Computed mean nearest-neighbour distance, formation energy, elastic constant C44 and minimum optical phonon frequency of crystals of space group R32

Below are the mean nearest-neighbour distance, formation energy, elastic constant C44 and minimum optical phonon frequency of 9 crystals of space group R32, all calculated with PET-OMAD-S in UPET.

```
crystal	mean nearest-neighbour distance (Å)	formation energy (eV/atom)	C44 (GPa)	min. optical phonon at Γ (cm⁻¹)
TaNb2N3	2.212	-1.356	189	227.0
Zr3Mo3Si2	2.607	-0.358	88	110.8
Ta3Nb3Ge2	2.630	-0.280	84	83.8
Ta3Nb3Al2	2.649	-0.152	71	85.1
Al2W3Mo3	2.540	-0.139	150	127.0
Nb3Al2W3	2.592	-0.102	101	89.9
Ru11Mo	2.631	-0.012	164	135.1
Au5Sb	2.895	0.033	12	-28.4
Ta3Nb3Pb2	2.729	0.160	61	58.0
```

There is a tendency for a higher minimum optical phonon frequency to come with a higher elastic constant C44. Against this, Zr3Mo3Si2 has a higher minimum optical phonon frequency than Nb3Al2W3 (110.8 cm⁻¹ against 89.9 cm⁻¹), while its elastic constant C44 is lower: 88 GPa against 101 GPa. Averaged over the 3 crystals that contain molybdenum, the elastic constant C44 comes to 134 GPa. For the rest it is 86 GPa. If a phonon frequency in the table is negative, read it as imaginary. That means the structure isn't stable in the form shown.